Films with (110) faces: electron affinity and band gap

This memo covers 6 films with (110) faces. Their electron affinity and band gap were calculated with SIESTA using vdW-DF-C09, and the results are tabulated below.

<table>
<tr><th>crystal</th><th>crystal structure</th><th>film</th><th>electron affinity (eV)</th><th>band gap (eV)</th></tr>
<tr><td>KH(110)</td><td>rock salt</td><td>15.9 Å</td><td>0.411</td><td>2.692</td></tr>
<tr><td>CdTe(110)</td><td>zinc blende</td><td>4.7 Å</td><td>3.154</td><td>2.142</td></tr>
<tr><td>MgZnO2(110)</td><td>P4/mmm</td><td>4.3 Å</td><td>3.186</td><td>1.456</td></tr>
<tr><td>GaAgSe2(110)</td><td>I-42d</td><td>8.4 Å</td><td>4.382</td><td>1.436</td></tr>
<tr><td>GaAs(110)</td><td>zinc blende</td><td>16.1 Å</td><td>4.053</td><td>0.815</td></tr>
<tr><td>InSb(110)</td><td>zinc blende</td><td>13.8 Å</td><td>3.966</td><td>0.488</td></tr>
</table>

The largest electron affinity belongs to GaAgSe2(110) (4.382 eV) and the smallest to KH(110) (0.411 eV). A larger band gap tends to go with a smaller electron affinity, although not in every case. Compare GaAgSe2(110) with InSb(110): band gap 1.436 eV against 0.488 eV, electron affinity 4.382 eV against 3.966 eV. Here the larger band gap comes with a larger electron affinity, contrary to the tendency.